Distance to the site's neighbours, gap between filled and empty levels and change in volume per atom of point defects in crystals that contain potassium

Here are 10 point defects in crystals that contain potassium with their distance to the site's neighbours, gap between filled and empty levels and change in volume per atom. The values were calculated with PBE, using GPAW 26.7.0.

| crystal | crystal structure | defect | mean distance to neighbours (Å) | gap between filled and empty levels (eV) | change in volume (%) |
|---|---|---|---|---|---|
| K8LiAlP4 | C2/m | 25% Ge | 2.55 | 0.000 | 4.482 |
| KNaSe | half-Heusler | 25% Sr | 3.01 | 0.000 | 3.513 |
| KYS2 | R-3m | 12.5% As | 2.90 | 0.000 | 2.076 |
| K2AgAs | Cmcm | Cs-doped, cell of 32 atoms | 3.82 | 1.073 | 1.765 |
| KAgGeF6 | F-43m | In-doped, cell of 36 atoms | 2.10 | 0.000 | 0.487 |
| K3Au3Sb2 | R-3m | Ge-doped, cell of 32 atoms | 2.49 | 0.000 | -0.266 |
| KVCu2Se4 | Ama2 | 25% Co | 2.36 | 0.175 | -0.630 |
| CsKGaAgF6 | F-43m | Rb-doped, cell of 40 atoms | 3.09 | 2.332 | -0.792 |
| CsK3Br4 | Im-3m | Cl-doped, cell of 32 atoms | 3.53 | 3.873 | -0.816 |
| RbKH2 | R-3m | Na-doped, cell of 28 atoms | 2.71 | 3.082 | -2.647 |

As a rough guide, the crystals whose gap between filled and empty levels is larger are mostly the ones whose change in volume per atom is smaller. Compare Cs-doped K2AgAs with Ge-doped K3Au3Sb2: the gap between filled and empty levels is 1.073 eV for Cs-doped K2AgAs and 0.000 eV for Ge-doped K3Au3Sb2, so Cs-doped K2AgAs has the larger gap between filled and empty levels. Even so, its change in volume per atom of 1.765 % is larger than the -0.266 % of Ge-doped K3Au3Sb2.